The following table covers 9 crystals with the Heusler structure. The minimum optical phonon frequency, lattice parameter a and maximum zone-centre phonon frequency without LO shift given there were calculated in UPET with PET-OMat-S.

```
crystal  min. optical phonon at Γ (cm⁻¹)  a (Å)  max. phonon at Γ, no LO shift (cm⁻¹)
In2NiSn                              -80  7.058                                108.02
MnGaNi2                              159  5.788                                249.09
MnInNi2                              147  6.041                                218.22
Li2MnSn                              102  6.445                                358.70
MnTlNi2                              134  6.119                                198.49
NaSrIn2                               56  7.859                                139.43
ScGaPt2                               49  6.414                                229.75
Cd2AgRh                               99  6.600                                151.69
Cd2AgAu                               72  6.781                                116.90
```

At 159 cm⁻¹, the minimum optical phonon frequency of MnGaNi2 is the highest in the table. That of In2NiSn, at -80 cm⁻¹, is the lowest. There is a general tendency for the minimum optical phonon frequency to be lower where the lattice parameter a is larger.

An exception can be seen in Cd2AgRh, whose lattice parameter a (6.600 Å) is larger than that of ScGaPt2 (6.414 Å), while its minimum optical phonon frequency (99 cm⁻¹) is higher than that of ScGaPt2 (49 cm⁻¹). Down the group, the minimum optical phonon frequency becomes smaller at each step, as the series MnGaNi2 159 cm⁻¹, MnInNi2 147 cm⁻¹, MnTlNi2 134 cm⁻¹ shows.

Regarding the phonon frequencies listed in the table, please read any negative entry as an imaginary frequency. Such a mode means the structure, as given, is not stable.